## Young's modulus and bulk modulus across crystals of space group Pm

The table below covers 11 crystals of space group Pm. The Young's modulus and bulk modulus in it were calculated with PET-OMat-S, using UPET 0.3.1.

| crystal | Young's modulus (GPa) | bulk modulus (GPa) |
|---|---|---|
| Zr3HfSi4 | 216.8 | 140.7 |
| In3BP4 | 58.0 | 67.3 |
| Zr2HfNbW4Si8 | 230.0 | 182.2 |
| Al2AsP | 107.4 | 73.9 |
| Pd3PtIr2Ge3 | 115.9 | 177.1 |
| Fe3Co2Ni3 | 212.0 | 89.2 |
| Ga3SbAsP | 90.9 | 56.4 |
| HfSi3Ge2C2 | 162.3 | 116.8 |
| Zn4TeSe2S | 66.0 | 53.2 |
| HfNiIr2Si4 | 108.2 | 164.7 |
| AlGa5N6 | 269.8 | 170.5 |

So Young's modulus and bulk modulus tend to rise together, and a higher Young's modulus generally means a higher bulk modulus. Not every crystal fits, though. Zr3HfSi4 has a Young's modulus of 216.8 GPa against 115.9 GPa for Pd3PtIr2Ge3, but its bulk modulus, at 140.7 GPa, is lower than the 177.1 GPa of Pd3PtIr2Ge3. The bulk modulus spans from 53.2 GPa for Zn4TeSe2S up to 182.2 GPa for Zr2HfNbW4Si8.